## Crystals of space group C2 that contain oxygen: static permittivity, effective electron mass, refractive index and band gap

Below are the static permittivity, effective electron mass, refractive index and band gap of 8 crystals of space group C2 that contain oxygen. All values come from calculations with PBE in VASP. As is usual for PBE, the calculated band gaps tend to be smaller than measured ones.

| crystal | static relative permittivity | electron mass (mₑ) | long-wavelength refractive index | band gap (eV) |
|---|---|---|---|---|
| Si3CO8 | 4.8 | 0.53 | 1.590 | 5.77 |
| SiO2 | 3.5 | 0.58 | 1.429 | 5.64 |
| HfSi2O6 | 4.8 | 0.56 | 1.610 | 5.04 |
| Na2AlInSi4O12 | 7.9 | 0.44 | 1.719 | 4.21 |
| SiGe3O8 | 5.2 | 0.52 | 1.646 | 3.60 |
| Si3SnO8 | 4.7 | 0.80 | 1.571 | 3.45 |
| Si2SnO6 | 5.7 | 0.61 | 1.659 | 3.24 |
| ScInGe2O7 | 15.0 | 0.36 | 1.978 | 2.75 |

The largest effective electron mass in the table belongs to Si3SnO8 (0.80 mₑ), the smallest to ScInGe2O7 (0.36 mₑ). Where the static permittivity is higher, the effective electron mass is usually smaller. The tendency does not hold for Si2SnO6 and Si3CO8. Of the two, Si2SnO6 has the higher static permittivity (5.7 against 4.8), while its effective electron mass is larger: 0.61 mₑ against 0.53 mₑ.